# Calculated mean nearest-neighbour distances for crystals that contain hafnium

The table lists the mean nearest-neighbour distances of 9 crystals that contain hafnium, calculated with r2SCAN in the unnamed code. The mean atomic masses were not computed but derived from the formulas.

| crystal | mean nearest-neighbour distance (Å) | mean atomic mass (u) |
|---|---|---|
| ZrHfNb2O8 (C222) | 2.0474 | 48.63 |
| Hf2NbVO8 (I-4) | 1.9521 | 52.40 |
| HfTi3Si4 (Pmmm) | 2.6340 | 54.30 |
| ZrHf2NbO8 (R3m) | 2.1760 | 55.76 |
| Y2Hf2O7 (Fd-3m) | 2.1203 | 58.80 |
| Zr2HfN3 (P2/m) | 2.2638 | 67.16 |
| Ba2HfPbO6 (P4/mmm) | 2.2706 | 75.63 |
| Hf3Nb2C5 (R-3m) | 2.2764 | 78.13 |
| HfSe2 (Pca2_1) | 2.6437 | 112.14 |

The largest mean nearest-neighbour distance belongs to HfSe2 with 2.6437 Å, the smallest mean nearest-neighbour distance to Hf2NbVO8 with 1.9521 Å. Most crystals with a larger mean nearest-neighbour distance also have a higher mean atomic mass, with some exceptions. HfTi3Si4 and Zr2HfN3 go against this. HfTi3Si4 has the larger mean nearest-neighbour distance (2.6340 Å against 2.2638 Å), yet its mean atomic mass, 54.30 u, is lower than that of Zr2HfN3, 67.16 u.